## Crystals that contain lead, calculated band gaps

The table lists band gaps for 14 crystals that contain lead, calculated with PBE+U in SIESTA. The crystal structures had been relaxed with PBE before these calculations. The mean atomic mass requires no calculation, only the formula.

| crystal | structure | mean atomic mass (u) | band gap (eV) |
|---|---|---|---|
| SrTi2PbO6 | P4mm | 48.65 | 2.19 |
| Sr2HfPbO6 | P4/m | 65.69 | 1.13 |
| ZrTiPb2O6 | P4mm | 64.95 | 2.43 |
| SrTi2PbO6 | P4/mmm | 48.65 | 2.23 |
| ZrTiPb2O6 | P4/mmm | 64.95 | 2.02 |
| HfTiPb2S6 | Pmm2 | 83.31 | 0.97 |
| Zr2SiPbO8 | I-4 | 45.48 | 1.93 |
| SrNbCrPbO6 | F-43m | 53.57 | 2.27 |
| PbTiO3 | P4mm | 60.61 | 2.45 |
| SrTi2PbO6 | I-42m | 48.65 | 2.30 |
| SrHf2PbO6 | P4/mmm | 74.78 | 3.10 |
| ZrTiPb2O6 | R3m | 64.95 | 2.90 |
| TiSnPb2O6 | Pmm2 | 67.70 | 1.71 |
| PbTiO3 | cubic perovskite | 60.61 | 1.97 |

The band gap ranges from 0.97 eV for HfTiPb2S6 to 3.10 eV for SrHf2PbO6. No clear link between band gap and mean atomic mass appears in these data.